**Crystals that contain oxygen, calculated effective electron mass, band gap and effective hole mass**

The table below lists effective electron mass, band gap and effective hole mass for 6 crystals that contain oxygen, calculated with LDA (VWN) in FLEUR MaX-R8.1. Before the calculations, each structure was relaxed with HSE06.

| crystal | electron mass (mₑ) | band gap (eV) | hole mass (mₑ) |
|---|---|---|---|
| TaAgO3 (cubic perovskite) | 0.32 | 1.530 | 1.644 |
| BaCaScTaO6 (F-43m) | 0.55 | 3.065 | 1.363 |
| Ca2ScTaO6 (Fm-3m) | 0.53 | 3.086 | 1.260 |
| BeO (P4_2/mnm) | 0.61 | 7.207 | 1.190 |
| CaSiO3 (cubic perovskite) | 0.39 | 3.898 | 0.862 |
| Bi2SeO2 (I4/mmm) | 0.16 | 0.367 | 0.465 |

Effective electron mass and band gap tend to rise together: where effective electron mass is larger, band gap is usually larger. BaCaScTaO6 and CaSiO3 run against this tendency. BaCaScTaO6 has the larger effective electron mass, 0.55 mₑ against 0.39 mₑ, yet its band gap is smaller: 3.065 eV against 3.898 eV. Of all entries, BeO shows the largest effective electron mass and Bi2SeO2 the smallest: 0.61 mₑ against 0.16 mₑ.